# Change in volume per atom and maximum atomic spin moment for point defects in crystals that contain silicon

The table lists change in volume per atom and maximum atomic spin moment for 16 point defects in crystals that contain silicon, calculated with r2SCAN in the unnamed code.

\begin{tabular}{lrrrr}
\hline
crystal & crystal structure & defect & change in volume (\%) & max. spin moment of an atom (μB) \\
\hline
ZnAg2SiTe4 & I-4 & 20\% Sb & 2.0 & 0.12 \\
CdAg2SiS4 & Pmn2\_1 & Sb-doped, cell of 32 atoms & 2.8 & 0.23 \\
Mg2SiO4 & P-3m1 & 12.5\% Na & 2.0 & 0.13 \\
K2CdSiSe4 & I-4 & Bi-doped, cell of 32 atoms & 2.5 & 0.29 \\
SiC & R3m & 14.3\% Bi & 17.0 & 0.49 \\
ZnCdSi2P4 & I-4 & Au-doped, cell of 40 atoms & -0.8 & 0.15 \\
SiSn6O8 & F-43m & 8.33\% Bi & -0.8 & 0.13 \\
SiB3 & Imma & Tl-doped, cell of 64 atoms & 1.8 & 0.13 \\
SrSiO3 & C2/c & Sb-doped, cell of 30 atoms & 2.4 & 0.28 \\
Y2Si2O7 & C2/m & 12.5\% Ga & 1.6 & 0.56 \\
BaSi2 & Pnma & V-doped, cell of 24 atoms & -0.3 & 2.50 \\
Si & Cmcm & Mo-doped, cell of 36 atoms & 1.2 & 1.42 \\
MgSiP2 & I-42d & Ge-doped, cell of 40 atoms & 0.9 & 0.25 \\
MgSiN2 & Pna2\_1 & 25\% Sb & 7.6 & 0.14 \\
SiGe & zinc blende & Nb-doped, cell of 54 atoms & 1.0 & 0.69 \\
RuSi & P2\_13 & Co-doped, cell of 32 atoms & -0.9 & 1.20 \\
\hline
\end{tabular}

Here change in volume per atom says little about maximum atomic spin moment. The largest maximum atomic spin moment belongs to V-doped BaSi2 (2.50 μB), the smallest to ZnAg2SiTe4 with 20% Sb (0.12 μB).